# Minimum direct gaps for a set of crystals of space group R3m that contain sulfur

Table 1 lists the minimum direct gaps of 8 crystals of space group R3m that contain sulfur, calculated at the PBEsol level with Quantum ESPRESSO. The mean atomic mass is not a calculated quantity but follows directly from the chemical formula.

```
crystal,minimum direct gap (eV),mean atomic mass (u)
Cd2SnPb2S5,0.553,92
Cd2SeS,0.568,84
ZnInPS,0.703,61
Zn4Se3S,1.277,66
MgCd3S4,1.312,61
Cd3PbS4,1.386,84
Zn5CdS6,1.547,53
Mg4Se3S,2.537,46
```

A higher mean atomic mass mostly goes together with a smaller minimum direct gap. One departure from this trend involves Cd3PbS4 and ZnInPS: although the mean atomic mass of Cd3PbS4 is higher (84 u versus 61 u), its minimum direct gap, 1.386 eV, is larger than that of ZnInPS, 0.703 eV. At 2.537 eV, the minimum direct gap of Mg4Se3S is the largest in the table. That of Cd2SnPb2S5, 0.553 eV, is the smallest.